## Crystals that contain antimony: band gap, shear modulus and bulk modulus

Here we look at 10 crystals that contain antimony. Their band gap, shear modulus and bulk modulus were calculated with PBE, using VASP, and are given in the table.

| crystal | structure | band gap (eV) | shear modulus (GPa) | bulk modulus (GPa) |
|---|---|---|---|---|
| Al3SbAs2 | I-4m2 | 1.1 | 35.16 | 60.17 |
| Al3InSb4 | Pmm2 | 0.7 | 26.29 | 46.14 |
| HgSbAsO6 | P312 | 0.4 | 30.78 | 111.03 |
| Al3GaSb3P | Amm2 | 0.2 | 32.35 | 54.33 |
| Al3In2SbAs4 | R3m | 0.1 | 30.58 | 54.82 |
| Nb3Sb | Pm-3n | 0.0 | 83.27 | 173.45 |
| GaIr2Sb | P-6m2 | 0.0 | 60.18 | 164.73 |
| WMoSb2 | P-6m2 | 0.0 | 72.87 | 146.20 |
| MgAgSb | P4/nmm | 0.0 | 14.95 | 50.10 |
| BiSb | P2_1/m | 0.0 | 17.21 | 31.66 |

The bulk modulus and the band gap do not seem to be connected in any clear way here. We split the table into the 4 crystals that contain aluminium and the others. The mean band gap is 0.5 eV for the first group and 0.1 eV for the second.